Computed density of states near the Fermi level, degree of spin polarisation near the Fermi level and net spin moment per atom of crystals of four elements

For 14 crystals of four elements, the density of states near the Fermi level, degree of spin polarisation near the Fermi level and net spin moment per atom were calculated with LDA in CP2K. The results are given below. Geometries come from a prior relaxation with PBEsol.

| crystal | DOS within 0.2 eV of the Fermi level (states/eV per atom) | degree of spin polarisation (%) | net moment per atom (μB) |
|---|---|---|---|
| Mn2Cu2SbAs (P4mm) | 0.58 | 40.14 | 1.24 |
| Mn2GaCo4Sn (R-3m) | 0.49 | 58.33 | 1.15 |
| ScMn2InO6 (P-3m1) | 0.15 | 2.43 | 0.76 |
| LaCrAsO (P4/nmm) | 0.34 | 31.49 | 0.59 |
| La2CoP2Se (P-6m2) | 1.01 | 97.64 | 0.50 |
| La2TiFeO6 (R-3) | 0.34 | 100.00 | 0.40 |
| Ti2CrCN2 (P-3m1) | 0.30 | 16.99 | 0.37 |
| TiIn2CoN4 (P-6m2) | 0.30 | 59.19 | 0.28 |
| MnCo3Si3Pb (R3) | 0.62 | 62.80 | 0.27 |
| VTl2CS (P-6m2) | 0.61 | 58.46 | 0.15 |
| RbVCuN2 (P-4m2) | 0.50 | 7.39 | 0.11 |
| AlNiBi2O6 (R3) | 0.33 | 99.17 | 0.10 |
| La2MnFeO6 (R-3) | 0.30 | 100.00 | 0.10 |
| In2Co3Ni3C2 (P-4m2) | 0.79 | 2.28 | 0.05 |

At 1.01 states/eV per atom, the density of states near the Fermi level of La2CoP2Se is the highest in the set. The density of states near the Fermi level of ScMn2InO6, 0.15 states/eV per atom, is the lowest. The density of states near the Fermi level and the net spin moment per atom show no clear relation in this table. The 5 crystals that contain oxygen have a mean density of states near the Fermi level of 0.29 states/eV per atom, against 0.58 states/eV per atom for the others.

Whether each of these crystals can actually be made is not shown by such calculations, and some exist only on paper.